The ionisation energy, minimum direct gap and electron affinity given here for 19 films that contain oxygen were obtained by calculation, using revPBE as implemented in GPAW. The calculations use structures that had first been relaxed with PBEsol.

| crystal | crystal structure | film | ionisation energy (eV) | minimum direct gap (eV) | electron affinity (eV) |
|---|---|---|---|---|---|
| Cu2O(111) | Pn-3m | 7.3 Å | 4.62 | 0.62 | 4.0 |
| Li2PdO2(010) | Immm | 7.6 Å | 3.80 | 1.42 | 2.8 |
| TiGeO4(010) | Cmmm | 12.9 Å | 7.62 | 1.43 | 6.2 |
| MgZn2O3(010) | Imm2 | 19.4 Å | 5.98 | 1.67 | 4.3 |
| GaCuSO(11-20) | P3m1 | 3.5 Å | 5.32 | 1.87 | 3.7 |
| TiO2(100) | P4_2/mnm | 11.5 Å | 7.47 | 2.03 | 5.4 |
| MgZnO2(11-20) | P3m1 | 4.9 Å | 5.58 | 2.33 | 3.2 |
| Li3Al2GaO6(100) | C2/m | 4.3 Å | 4.38 | 2.34 | 2.0 |
| Ga2O3(100) | C2/m | 17.9 Å | 6.88 | 2.34 | 4.6 |
| ZrHfO4(010) | Pmmn | 5.4 Å | 4.47 | 2.52 | 2.0 |
| Ba2SnO4(001) | I4/mmm | 19.9 Å | 3.59 | 2.52 | 1.1 |
| YCuO2(11-20) | R-3m | 3.5 Å | 4.53 | 2.53 | 2.0 |
| ZrO2(110) | I4_1/amd | 4.2 Å | 5.14 | 2.56 | 2.6 |
| SiGeN2O(001) | P2_1 | 9.6 Å | 6.16 | 3.03 | 3.4 |
| ZrTiO4(100) | C2/m | 12.1 Å | 7.24 | 3.06 | 4.3 |
| Al2SiGeO7(010) | Cm | 11.8 Å | 6.97 | 3.17 | 3.9 |
| YNbO4(001) | P2/c | 13.1 Å | 7.06 | 3.58 | 3.7 |
| HfO2(010) | Pca2_1 | 10.0 Å | 7.02 | 3.68 | 3.4 |
| SiO2(0001) | P3_221 | 7.3 Å | 8.37 | 3.82 | 4.6 |

Of all crystals in the table, SiO2(0001) has the highest ionisation energy (8.37 eV) and Ba2SnO4(001) the lowest (3.59 eV). As a general tendency, the electron affinity is larger where the ionisation energy is higher. Not every pair follows the trend. SiGeN2O(001), whose ionisation energy is higher than that of Cu2O(111) (6.16 eV versus 4.62 eV), has an electron affinity of 3.4 eV, which is smaller than the 4.0 eV found for Cu2O(111). If the table is split into the 3 crystals that contain titanium and the rest, the mean ionisation energy is 7.44 eV for the first group and 5.62 eV for the second.